The ionisation energy, mean nearest-neighbour distance and layer spacing given here for 10 sheets that contain germanium were obtained by calculation, using r2SCAN+rVV10 as implemented in VASP.

```json
[
  {"crystal": "Ge2Sb2Se5", "form": "2 layers", "ionisation energy (eV)": 5.04, "mean nearest-neighbour distance (Å)": 2.788, "layer spacing (Å)": 16.187},
  {"crystal": "Sc2Ge2Se5", "form": "2 layers", "ionisation energy (eV)": 5.94, "mean nearest-neighbour distance (Å)": 2.709, "layer spacing (Å)": 15.926},
  {"crystal": "Ge2Sb2S5", "form": "parallel, S over a deeper S", "ionisation energy (eV)": 5.42, "mean nearest-neighbour distance (Å)": 2.668, "layer spacing (Å)": 15.550},
  {"crystal": "Sc2Ge2S5", "form": "2 layers", "ionisation energy (eV)": 6.11, "mean nearest-neighbour distance (Å)": 2.589, "layer spacing (Å)": 15.175},
  {"crystal": "GeI2", "form": "3 layers", "ionisation energy (eV)": 5.96, "mean nearest-neighbour distance (Å)": 3.003, "layer spacing (Å)": 6.910},
  {"crystal": "GeSn2Se6", "form": "2 layers", "ionisation energy (eV)": 6.17, "mean nearest-neighbour distance (Å)": 2.606, "layer spacing (Å)": 6.257},
  {"crystal": "Ge4TeSe3", "form": "2 layers", "ionisation energy (eV)": 4.77, "mean nearest-neighbour distance (Å)": 2.561, "layer spacing (Å)": 5.507},
  {"crystal": "GeSe", "form": "3 layers", "ionisation energy (eV)": 4.95, "mean nearest-neighbour distance (Å)": 2.547, "layer spacing (Å)": 5.492},
  {"crystal": "GeS", "form": "2 layers", "ionisation energy (eV)": 5.07, "mean nearest-neighbour distance (Å)": 2.416, "layer spacing (Å)": 5.268},
  {"crystal": "GeO", "form": "2 layers", "ionisation energy (eV)": 5.20, "mean nearest-neighbour distance (Å)": 2.056, "layer spacing (Å)": 4.355}
]
```

There is a tendency, with some exceptions, for the mean nearest-neighbour distance to be larger in crystals where the layer spacing is larger. Not every pair follows the trend. Sc2Ge2Se5, whose layer spacing is larger than that of GeI2 (15.926 Å versus 6.910 Å), has a mean nearest-neighbour distance of 2.709 Å, which is smaller than the 3.003 Å found for GeI2. GeI2 has the largest mean nearest-neighbour distance in this set, 3.003 Å, while GeO has the smallest, 2.056 Å.